**Results for crystals of three elements: elastic constant C13 and maximum zone-centre phonon frequency without LO shift**

For 11 crystals of three elements I computed the elastic constant C13 and maximum zone-centre phonon frequency without LO shift with SevenNet-l3i5 in SevenNet. The table gives the results.

| crystal | C13 (GPa) | max. phonon at Γ, no LO shift (cm⁻¹) |
|---|---|---|
| GdGaO3 (R3c) | 70.78 | 643.5 |
| Y4AlN5 (R-3m) | 94.13 | 609.5 |
| Mo3SiC2 (P6_3/mmc) | 221.13 | 494.4 |
| CoRu2Si6 (P-3m1) | 147.93 | 419.9 |
| Co2Pt3Si10 (I4/mmm) | 144.19 | 390.6 |
| LiTlFe2 (P6_3/mmc) | 69.01 | 379.3 |
| TaAl2Ni (I4/mmm) | 94.49 | 360.4 |
| Al4GaAs5 (R3m) | 37.07 | 360.3 |
| Ga2Fe3Co3 (R-3m) | 101.38 | 262.2 |
| WMoN2 (P4/mmm) | 263.87 | 215.5 |
| Fe3Pd3Pt2 (P-4m2) | 105.99 | 212.7 |

The maximum zone-centre phonon frequency without LO shift and the elastic constant C13 do not appear to be related in any clear way here. The 3 crystals that contain gallium have a mean elastic constant C13 of 69.74 GPa, the others one of 142.59 GPa.